## Maximum atomic spin moment and change in volume per atom of point defects in crystals that contain sulfur

Below are 11 point defects in crystals that contain sulfur. The columns give their maximum atomic spin moment and change in volume per atom. These values come from r2SCAN+D3(BJ) calculations in the unnamed code.

```
crystal,crystal structure,defect,max. spin moment of an atom (μB),change in volume (%)
HfS3,P2_1/m,"Sb-doped, cell of 32 atoms",0.315,2.19
Cd3SeS2,I-4m2,"P-doped, cell of 30 atoms",0.243,-0.76
Al8Se5S3,P3m1,"Cd-doped, cell of 48 atoms",0.077,0.53
La3SO3,R-3,"As-doped, cell of 28 atoms",0.022,1.37
Sb2AsS2,C2/m,"Mn-doped, cell of 30 atoms",4.081,-2.25
SiS2,P2_1/c,"B-doped, cell of 36 atoms",0.159,-1.64
Hg3Bi2S2Cl8,C2/m,16.7% Pb,0.161,-0.05
SnS2,P6_3mc,"Cu-doped, cell of 24 atoms",0.269,-2.91
Mo4Se5S3,Cm,"Sb-doped, cell of 24 atoms",0.276,3.76
SnSeS,P3m1,"N-doped, cell of 36 atoms",0.737,-1.13
BaLaAlS4,P2_1/m,"Sn-doped, cell of 28 atoms",0.182,2.50
```

The change in volume per atom and the maximum atomic spin moment seem unrelated in this set. Sb-doped Mo4Se5S3 has the largest change in volume per atom in the table, at 3.76 %. Cu-doped SnS2 has the smallest, at −2.91 %.